Elastic constant C11, elastic constant C12, formation energy and shear modulus for a set of crystals that contain titanium

For 10 crystals that contain titanium, we calculated the elastic constant C11, elastic constant C12, formation energy and shear modulus with MACE-MPA-0 in MACE, and the results are collected in the table below.

```
crystal	C11 (GPa)	C12 (GPa)	formation energy (eV/atom)	shear modulus (GPa)
Ti2AlGa (P4/mmm)	220.7	50.95	-0.45	71.10
TiCo2Ag (P4/mmm)	251.1	89.75	0.03	75.33
TiCu (P4/mmm)	129.3	101.73	-0.05	33.37
TiPbTeO2 (P4/mmm)	177.6	117.95	-1.29	30.77
Ti12In2TlSn (P-6m2)	136.4	130.63	-0.15	16.57
Ti2CrN3 (P-3m1)	429.4	163.82	-1.34	131.88
Ti2Co3Pt3 (R-3m)	433.9	164.37	-0.57	124.05
TiRh3 (Cu3Au type)	330.4	169.72	-0.63	113.23
ZrHfTi2N4 (P4mm)	444.5	207.04	-1.74	131.54
HfTi2NbN4 (P4/mmm)	447.8	232.58	-1.58	124.86
```

At 0.03 eV/atom, the formation energy of TiCo2Ag is the highest in the table. That of ZrHfTi2N4, -1.74 eV/atom, is the lowest. A higher elastic constant C12 mostly goes together with a lower formation energy. For TiCu and Ti2AlGa, the trend does not hold: the elastic constant C12 is 101.73 GPa for TiCu and 50.95 GPa for Ti2AlGa, whereas the formation energy is -0.05 eV/atom and -0.45 eV/atom, respectively, so the formation energy of TiCu is higher. Likewise, Ti2Co3Pt3 shows a higher elastic constant C12 than TiPbTeO2 (164.37 GPa and 117.95 GPa, respectively) but a formation energy that is higher (-0.57 eV/atom against -1.29 eV/atom). For Ti2CrN3 and Ti2Co3Pt3, the elastic constant C12 is nearly identical (163.82 GPa, 164.37 GPa), while the formation energy differs clearly (-1.34 eV/atom, -0.57 eV/atom). A mean formation energy of -1.55 eV/atom is found for the 3 crystals that contain nitrogen, and one of -0.44 eV/atom for all others. Not all of these crystals are necessarily accessible, since calculations of this kind do not address whether they can be made, and some exist only on paper.